## Band gaps of crystals of space group I4_1md

This table collects calculated band gaps for 14 crystals of space group I4_1md, obtained with HSE06 in VASP. The geometries used here come from an earlier relaxation with r2SCAN. The mean atomic mass is not a result of the calculations but follows from the formula.

| crystal | band gap (eV) | mean atomic mass (u) |
|---|---|---|
| MoAs | 0.00 | 85.44 |
| NbAs | 0.00 | 83.91 |
| ScTaO4 | 4.77 | 48.32 |
| In2S3 | 2.92 | 65.16 |
| NbP | 0.00 | 61.94 |
| TaAs | 0.00 | 127.94 |
| Ga2S3 | 3.75 | 47.13 |
| SrPdTe | 0.64 | 107.21 |
| BaPdTe | 1.02 | 123.78 |
| Ga2TeSe2 | 2.62 | 85.00 |
| Ga2TeS2 | 3.06 | 66.23 |
| Al2S3 | 4.26 | 30.03 |
| TiSiO4 | 3.37 | 23.32 |
| WSiO4 | 1.82 | 45.99 |

As a tendency, the mean atomic mass and the band gap move in opposite directions. Compared with NbP, Ga2TeSe2 goes against the tendency. Its mean atomic mass is higher (85.00 u against 61.94 u), but its band gap is larger (2.62 eV against 0.00 eV). Another exception concerns BaPdTe and NbAs. The mean atomic mass of BaPdTe is higher (123.78 u against 83.91 u), but its band gap is larger (1.02 eV against 0.00 eV for NbAs). Averaged over the 3 crystals that contain arsenic, the band gap is 0.00 eV. The remaining crystals average 2.57 eV. The series Al2S3 4.26 eV, Ga2S3 3.75 eV, In2S3 2.92 eV shows a band gap that falls with every step down the group.